## Calculated maximum shift of a host atom and outward shift of the neighbours of point defects in crystals that contain hydrogen

The maximum shift of a host atom and outward shift of the neighbours in this table rest on calculations with SevenNet-0 in SevenNet and cover 10 point defects in crystals that contain hydrogen.

| crystal | crystal structure | defect | max. shift of a host atom (Å) | mean outward shift of neighbours (Å) |
|---|---|---|---|---|
| GdH3O3 | P6_3/m | O vacancy, cell of 27 atoms | 1.10 | −1.10 |
| Si3H | – | Si vacancy (site 2 of 3), sheet, cell of 31 atoms | 1.63 | −0.58 |
| CaH2 | Pnma | H vacancy (11-fold site), cell of 23 atoms | 0.09 | 0.00 |
| TiNbH4 | R-3m | Nb-on-Ti antisite, cell of 24 atoms | 0.12 | 0.07 |
| Ba3Na2SrLi2H12 | P-4m2 | Ba-on-Na antisite, cell of 40 atoms | 1.05 | 0.14 |
| Sr2AsH | P4/mmm | As vacancy, cell of 31 atoms | 0.14 | 0.14 |
| FeH4Cl2O2 | C2/m | Fe vacancy, cell of 35 atoms | 0.60 | 0.16 |
| Sr2MgH6 | P-3m1 | Sr vacancy, cell of 26 atoms | 0.39 | 0.19 |
| H4NF | P6_3mc | H vacancy (site 1 of 2), cell of 35 atoms | 0.56 | 0.56 |
| CsNaH2O2 | Pm | Na vacancy, cell of 47 atoms | 1.96 | 1.25 |

In these crystals, the maximum shift of a host atom does not follow the outward shift of the neighbours in any clear way. A mean maximum shift of a host atom of 1.22 Å holds for the 3 crystals that contain oxygen, against 0.57 Å for the rest. Of all entries, the Na vacancy in CsNaH2O2 has the largest maximum shift of a host atom (1.96 Å) and the H vacancy in CaH2 the smallest maximum shift of a host atom (0.09 Å).